The table lists 8 point defects in crystals that contain indium with their distance to the site's neighbours and density of states near the Fermi level, all calculated with LDA in the unnamed code.

```json
[
  {"crystal": "Nb3In", "crystal structure": "Pm-3n", "defect": "Pb-doped, cell of 32 atoms", "mean distance to neighbours (Å)": 2.94, "DOS within 0.4 eV of the Fermi level (states/eV per atom)": 1.270},
  {"crystal": "In", "crystal structure": "fcc", "defect": "Ga-doped, cell of 27 atoms", "mean distance to neighbours (Å)": 3.21, "DOS within 0.4 eV of the Fermi level (states/eV per atom)": 0.421},
  {"crystal": "Al3GaIn2As6", "crystal structure": "C2/m", "defect": "Cd-doped, cell of 36 atoms", "mean distance to neighbours (Å)": 2.87, "DOS within 0.4 eV of the Fermi level (states/eV per atom)": 0.387},
  {"crystal": "InTe", "crystal structure": "I4/mmm", "defect": "25% P, +1% biaxial strain in the (001) plane", "mean distance to neighbours (Å)": 2.94, "DOS within 0.4 eV of the Fermi level (states/eV per atom)": 0.354},
  {"crystal": "In2Au", "crystal structure": "antifluorite", "defect": "Li-doped, cell of 24 atoms", "mean distance to neighbours (Å)": 2.73, "DOS within 0.4 eV of the Fermi level (states/eV per atom)": 0.314},
  {"crystal": "GaInSbAs", "crystal structure": "R3m", "defect": "Ge-doped, cell of 28 atoms", "mean distance to neighbours (Å)": 2.63, "DOS within 0.4 eV of the Fermi level (states/eV per atom)": 0.167},
  {"crystal": "YIn3N4", "crystal structure": "Pm-3m", "defect": "Si-doped, cell of 32 atoms", "mean distance to neighbours (Å)": 2.55, "DOS within 0.4 eV of the Fermi level (states/eV per atom)": 0.154},
  {"crystal": "Al2InBSb4", "crystal structure": "R3m", "defect": "Si-doped, cell of 32 atoms", "mean distance to neighbours (Å)": 2.73, "DOS within 0.4 eV of the Fermi level (states/eV per atom)": 0.116}
]
```

As a tendency, the crystals with the higher densities of states near the Fermi level are also those with the larger distances to the site's neighbours, with some exceptions. This does not hold for Ge-doped GaInSbAs against Si-doped Al2InBSb4. With 0.167 states/eV per atom its density of states near the Fermi level is higher than the 0.116 states/eV per atom of Si-doped Al2InBSb4, but its distance to the site's neighbours is smaller: 2.63 Å compared with 2.73 Å. The distance to the site's neighbours is largest for Ga-doped In (3.21 Å) and smallest for Si-doped YIn3N4 (2.55 Å).